### A table of volumes per atom for crystals with the zinc-blende structure

Using VASP at the r2SCANh level, the volumes per atom were worked out for 10 crystals with the zinc-blende structure, as the table shows. The mean atomic mass in the table was not a result of the calculations. It followed directly from the chemical formula.

```
crystal  mean atomic mass (u)  volume per atom (Å³)
KCl                     37.27                 43.14
ZnS                     48.72                 19.55
KBr                     59.50                 50.17
CaSe                    59.52                 35.27
ZnSe                    72.18                 22.72
RbBr                    82.69                 57.94
CdSe                    95.69                 28.94
GaSb                    95.74                 28.62
TlB                    107.59                 20.25
CdTe                   120.00                 35.28
```

There was no obvious pattern connecting the mean atomic mass to the volume per atom in this set. The volume per atom ranged from 19.55 Å³ for ZnS to 57.94 Å³ for RbBr.